Crystals of three elements: density and mean nearest-neighbour distance

For 12 crystals of three elements, we calculated density and mean nearest-neighbour distance with PET-OMat-S in UPET 0.3.1. The results are in the table. The column with mean atomic mass needs no calculation. The formula fixes it.

| crystal | density (g/cm³) | mean nearest-neighbour distance (Å) | mean atomic mass (u) |
|---|---|---|---|
| Mg2SiO4 (Pnma) | 3.121 | 1.7732 | 20.10 |
| Li5SbO5 (C2/m) | 3.565 | 1.9834 | 21.50 |
| Si8Sn3C (C222) | 3.839 | 2.2676 | 49.40 |
| SiGe2C (P-4m2) | 4.587 | 2.1631 | 46.34 |
| ZnCuSe2 (R3m) | 5.383 | 2.4210 | 71.72 |
| In5As4N (R3m) | 5.500 | 2.5280 | 88.78 |
| CaHgO2 (R-3m) | 6.285 | 2.0987 | 68.17 |
| TiVGe2 (Pmm2) | 6.569 | 2.6464 | 61.02 |
| Nb2VN3 (C2/m) | 7.550 | 2.1336 | 46.46 |
| ZnFe2Ge (P4/mmm) | 8.545 | 2.4795 | 62.42 |
| Fe2NiPd (P4/mmm) | 9.182 | 2.5915 | 69.20 |
| NiCu2Rh (Pmm2) | 9.782 | 2.5496 | 72.17 |

Where the mean nearest-neighbour distance is larger, the density is usually higher too. Si8Sn3C and CaHgO2 break the trend. With 2.2676 Å, the mean nearest-neighbour distance of Si8Sn3C is larger than the 2.0987 Å of CaHgO2. The density of Si8Sn3C is lower, though: 3.839 g/cm³ against 6.285 g/cm³. SiGe2C and Nb2VN3 match closely in mean nearest-neighbour distance, at 2.1631 Å and 2.1336 Å. In density they differ clearly, at 4.587 g/cm³ and 7.550 g/cm³.